I ran MACE-MPA-0 calculations in MACE for 10 crystals that contain germanium, and the table collects the resulting density, mean nearest-neighbour distance and formation energy. The mean atomic mass is not a result of the calculations. I read it off the formula.

\begin{tabular}{lrrrr}
\hline
crystal & density (g/cm³) & mean nearest-neighbour distance (Å) & formation energy (eV/atom) & mean atomic mass (u) \\
\hline
MgZn2GeO4 (Ima2) & 4.31 & 2.01 & -1.614 & 36.46 \\
SrCaGe2O6 (P4/mmm) & 5.49 & 2.07 & -2.338 & 36.90 \\
MgZnGeSnO6 (R3) & 5.71 & 1.98 & -1.966 & 37.70 \\
CuGeO2 (P4/nmm) & 4.68 & 2.04 & -0.906 & 42.04 \\
MgGe2PbN4 (Cm) & 6.31 & 1.95 & -0.097 & 54.10 \\
Co2GeSeS2 (P2\_1) & 6.24 & 2.29 & -0.346 & 55.60 \\
ZnCo2Ge (Heusler) & 8.95 & 2.49 & -0.141 & 63.97 \\
TiVGe4 (F222) & 6.98 & 2.62 & -0.299 & 64.89 \\
TiWGe4 (P4/mmm) & 9.19 & 2.72 & -0.122 & 87.04 \\
GeBi2Te2S2 (Cm) & 6.16 & 2.67 & -0.159 & 115.70 \\
\hline
\end{tabular}

The highest density in the table belongs to TiWGe4, at 9.19 g/cm³, and the lowest to MgZn2GeO4, at 4.31 g/cm³. The formation energy and the density largely move in step: the higher the one, the higher the other, as a rule. MgZn2GeO4 and SrCaGe2O6 break the pattern. With -1.614 eV/atom, MgZn2GeO4 has the higher formation energy (against -2.338 eV/atom for SrCaGe2O6), while its density of 4.31 g/cm³ is lower than the 5.49 g/cm³ of SrCaGe2O6. The 4 crystals that contain oxygen have a mean density of 5.05 g/cm³, the others one of 7.30 g/cm³.

A calculation of this kind cannot settle whether every crystal here can be made, and a few of them exist only on paper.